## Distance to the site's neighbours and change in volume per atom of point defects in crystals that contain copper, as calculated

Let's start with the table. It holds the distance to the site's neighbours and change in volume per atom of 11 point defects in crystals that contain copper, all computed with SevenNet-0 in SevenNet.

| crystal | crystal structure | defect | mean distance to neighbours (Å) | change in volume (%) |
|---|---|---|---|---|
| Cu2O | Pn-3m | N-doped, cell of 24 atoms | 1.82 | -0.9 |
| AlIn3Cu4O8 | P2/m | 25% Zn | 1.90 | 0.7 |
| SrCuO2 | P4/mmm | Fe-doped, cell of 32 atoms | 1.98 | 0.6 |
| AlCuO2 | P6_3/mmc | Mg-doped, −1% biaxial strain in the (0001) plane, cell of 32 atoms | 1.99 | 0.1 |
| Cu3PS4 | Pmn2_1 | Si-doped, cell of 64 atoms | 2.15 | 0.2 |
| Cu2ZnSnSe4 | I-42m | Al-doped, cell of 32 atoms | 2.45 | 1.7 |
| TiAlCu2 | Heusler | Ni-doped, cell of 32 atoms | 2.56 | -0.5 |
| CoCu5 | P-3m1 | 5% Pd | 2.58 | 1.6 |
| Li5CuSO2 | P4/mmm | As-doped, cell of 36 atoms | 2.69 | 1.7 |
| Ni2CuAuSn4 | P2/m | Ga-doped, cell of 32 atoms | 2.78 | 2.2 |
| MgCu2GeTe4 | I-42m | Cd-doped, cell of 32 atoms | 2.83 | 2.1 |

Roughly speaking, the crystals that have the larger change in volume per atom are also the ones with the larger distance to the site's neighbours, though there are exceptions. AlIn3Cu4O8 with 25% Zn and Ni-doped TiAlCu2 go against the trend. AlIn3Cu4O8 with 25% Zn has the larger change in volume per atom of the two (0.7 % versus -0.5 %), but its distance to the site's neighbours of 1.90 Å is smaller than the 2.56 Å we get for Ni-doped TiAlCu2.